### Results for crystals of two elements: volume per atom and maximum zone-centre phonon frequency without LO shift

The table below gives the volume per atom and maximum zone-centre phonon frequency without LO shift of 11 crystals of two elements, as calculated with rSCAN in GPAW 26.7.0. No calculation was needed for the mean atomic mass, since it follows from the formula.

| crystal | volume per atom (Å³) | max. phonon at Γ, no LO shift (cm⁻¹) | mean atomic mass (u) |
|---|---|---|---|
| Si3C5 (P-43m) | 9.16 | 916.9 | 18 |
| SiC (zinc blende) | 10.33 | 799.6 | 20 |
| AlN (zinc blende) | 10.42 | 669.2 | 20 |
| SrH2 (fluorite) | 16.55 | 890.2 | 30 |
| SrS (rock salt) | 27.48 | 186.9 | 60 |
| InN (zinc blende) | 15.52 | 457.3 | 64 |
| SiSn (Fmmm) | 28.42 | 424.5 | 73 |
| ZnTe (zinc blende) | 28.36 | 177.7 | 96 |
| GeTe (R3m) | 27.89 | 161.0 | 100 |
| LaAs (rock salt) | 29.79 | 122.0 | 107 |
| PtGe (zinc blende) | 21.55 | 230.9 | 134 |

The maximum zone-centre phonon frequency without LO shift and the volume per atom broadly run in opposite directions: the crystals with a higher maximum zone-centre phonon frequency without LO shift mostly have a smaller volume per atom. This does not hold for SrH2 and AlN. The maximum zone-centre phonon frequency without LO shift of SrH2 is higher (890.2 cm⁻¹ against 669.2 cm⁻¹), but its volume per atom is larger, at 16.55 Å³ against 10.42 Å³. Of all crystals listed, LaAs has the largest volume per atom, at 29.79 Å³, and Si3C5 the smallest, at 9.16 Å³.